### Density, mean nearest-neighbour distance and minimum direct gap for crystals of three elements

The density, mean nearest-neighbour distance and minimum direct gap given below for 16 crystals of three elements were obtained from PBE+D3(BJ) calculations performed with GPAW.

```
crystal   structure  density (g/cm³)  mean nearest-neighbour distance (Å)  minimum direct gap (eV)
ScAlO3         P3m1            3.568                                 1.88                      3.6
LiGaCl4        C2/m            2.898                                 2.39                      3.2
TaAlCl8          P2            2.951                                 2.22                      2.7
InBrO          Pmmn            5.394                                 2.33                      2.2
YTaCl8           P2            3.333                                 2.39                      2.0
MgSn3O4        I4mm            5.460                                 2.09                      1.9
HfI2F2         Cmmm            4.982                                 2.34                      1.6
MgSn2O3        Cmm2            5.016                                 2.07                      1.3
Mo2Se3S        C2/m            6.675                                 2.46                      1.2
Hf3SnS8        P2/m            5.726                                 2.54                      1.1
BiSeS          C2/m            7.126                                 2.55                      0.9
AuBiO2         P3m1           10.175                                 2.23                      0.9
NbSe2Br2        P-1            5.383                                 2.54                      0.9
MoTe4Br         P-1            6.585                                 2.76                      0.7
Al2GaSb3       P3m1            4.676                                 2.66                      0.6
CdHgS2       Pmn2_1            6.139                                 2.54                      0.4
```

On the whole, the mean nearest-neighbour distance tends to be smaller where the minimum direct gap is larger. The trend does not hold for LiGaCl4 and MgSn2O3. The minimum direct gap is larger for LiGaCl4 (3.2 eV) than for MgSn2O3 (1.3 eV), but the mean nearest-neighbour distance of LiGaCl4, 2.39 Å, is larger than the 2.07 Å of MgSn2O3.

YTaCl8 and AuBiO2 also run counter to the trend: although the minimum direct gap of YTaCl8 is larger (2.0 eV compared with 0.9 eV), its mean nearest-neighbour distance, at 2.39 Å, is larger than that of AuBiO2, at 2.23 Å. MoTe4Br shows the largest mean nearest-neighbour distance of all entries, 2.76 Å. At the other end of the range lies ScAlO3, with 1.88 Å.